## Table of mean nearest-neighbour distances for crystals that contain molybdenum

Below are mean nearest-neighbour distances for 9 crystals that contain molybdenum. They come from calculations with PBE, carried out in GPAW 26.7.0. The mean atomic mass is not a calculated result. It follows directly from the formula.

| crystal | mean nearest-neighbour distance (Å) | mean atomic mass (u) |
|---|---|---|
| AlIrMo6 (P-4m2) | 2.550 | 99 |
| WMo2C3 (R32) | 2.197 | 69 |
| MoTe2O9 (Cmmm) | 1.909 | 41 |
| AgMo (R-3m) | 2.770 | 102 |
| HfMoN2 (P-6) | 2.098 | 76 |
| WMoO6 (P2_1/m) | 1.812 | 47 |
| AlIrMo6 (Pm-3) | 2.545 | 99 |
| Nb3Co3Ru5Mo (Pmm2) | 2.644 | 88 |
| AlMo6Sn (Pm-3) | 2.551 | 90 |

The mean nearest-neighbour distance is largest for AgMo, with 2.770 Å, and smallest for WMoO6, with 1.812 Å. Broadly, a higher mean atomic mass comes with a larger mean nearest-neighbour distance in this table, although the pattern is not strict. The tendency does not hold for AlIrMo6 (Pm-3) and Nb3Co3Ru5Mo. Although AlIrMo6 (Pm-3) has the higher mean atomic mass, 99 u compared with 88 u, its mean nearest-neighbour distance of 2.545 Å is smaller than the 2.644 Å of Nb3Co3Ru5Mo.